I calculated the elastic constant C12, Debye temperature and mean nearest-neighbour distance of 6 crystals that contain antimony with PBEsol, using GPAW, and put the results in the table below.

```
crystal,C12 (GPa),elastic Debye temperature (K),mean nearest-neighbour distance (Å)
RbMgSb (P4/nmm),7.81,195.8,3.171
CsCdSb (P4/nmm),9.10,135.8,3.207
Na3SbS4 (I-43m),14.12,161.8,2.563
Ba2SbF (P4/mmm),30.47,216.4,2.929
Na2Be2SbAs (P-6m2),36.60,346.0,2.589
Al3SbAs2 (P3m1),40.45,338.8,2.493
```

As a rough trend, the entries with a higher elastic constant C12 have a smaller mean nearest-neighbour distance. One case that doesn't fit is CsCdSb compared with RbMgSb. The elastic constant C12 of CsCdSb is 9.10 GPa and that of RbMgSb is 7.81 GPa, but the mean nearest-neighbour distance of CsCdSb (3.207 Å) is larger than the 3.171 Å of RbMgSb. I get the largest mean nearest-neighbour distance for CsCdSb, 3.207 Å, and the smallest mean nearest-neighbour distance for Al3SbAs2, 2.493 Å.